This table gives the ionisation energy, electron affinity and minimum direct gap for 12 sheets that contain molybdenum. The values come from calculations with HSE06, done in VASP. The crystal structures had been relaxed with PBE+D3(BJ) before these calculations.

\begin{tabular}{lrrrr}
\hline
crystal & form & ionisation energy (eV) & electron affinity (eV) & minimum direct gap (eV) \\
\hline
WMoO4 & 3 layers & 6.9 & 5.416 & 2.290 \\
Mo2TeS3 & 2 layers & 6.3 & 4.644 & 1.843 \\
WMoS4 & 3 layers & 5.6 & 4.054 & 2.138 \\
WMo2S6 & single layer & 6.2 & 4.027 & 2.212 \\
MoS2 & turned 180°, S over a hollow & 5.8 & 3.971 & 2.382 \\
WMo3S8 & single layer & 6.3 & 3.901 & 2.402 \\
MoTe4Br & 2 layers & 5.3 & 3.865 & 1.452 \\
MoSe2 & 2 layers & 5.5 & 3.827 & 2.088 \\
WMoSe4 & 2 layers & 5.4 & 3.737 & 1.873 \\
W3MoS8 & single layer & 6.2 & 3.708 & 2.461 \\
WMoTe2Se2 & single layer & 5.2 & 3.449 & 1.791 \\
WMoTe4 & single layer & 5.1 & 3.435 & 1.655 \\
\hline
\end{tabular}

The ionisation energy and the electron affinity tend to rise together. Where the ionisation energy is higher, the electron affinity is mostly larger too. Compare WMo3S8 with WMoS4. The ionisation energy is higher for WMo3S8 (6.3 eV) than for WMoS4 (5.6 eV). Still, the electron affinity of WMo3S8 is smaller, at 3.901 eV against 4.054 eV. Likewise, W3MoS8 has a higher ionisation energy than MoTe4Br (6.2 eV and 5.3 eV). Its electron affinity does not follow. It is smaller, with 3.708 eV for W3MoS8 and 3.865 eV for MoTe4Br. The mean ionisation energy is 5.4 eV for the 3 crystals that contain selenium. It is 6.0 eV for the remaining crystals. Of all crystals in the table, WMoO4 has the highest ionisation energy, at 6.9 eV. The lowest ionisation energy belongs to WMoTe4, at 5.1 eV.